Entries: 7 crystals of space group Fd-3m. For each, lattice parameter a, formation energy, density and minimum direct gap as calculated with PBEsol (ABINIT 10.8.3).

```
crystal,a (Å),formation energy (eV/atom),density (g/cm³),minimum direct gap (eV)
SnO2,8.862,-1.1596,2.877,1.502
GeO2,7.939,-1.5164,2.778,2.855
Zr3N4,9.085,-1.6646,5.840,0.681
Hf3N4,8.990,-1.7835,10.816,0.988
NaTaO3,10.382,-2.6281,5.981,3.153
TiO2,8.328,-3.0367,1.837,3.354
Y2Hf2O7,10.383,-3.6355,7.676,3.158
```

Crystals with a larger minimum direct gap mostly have a lower formation energy. SnO2 and Zr3N4 go against the trend. Minimum direct gap: 1.502 eV and 0.681 eV. Formation energy: −1.1596 eV/atom and −1.6646 eV/atom, so the formation energy of SnO2 is higher. GeO2 and Hf3N4 also go against the trend: GeO2 has the larger minimum direct gap (2.855 eV vs. 0.988 eV), but its formation energy is higher (−1.5164 eV/atom vs. −1.7835 eV/atom).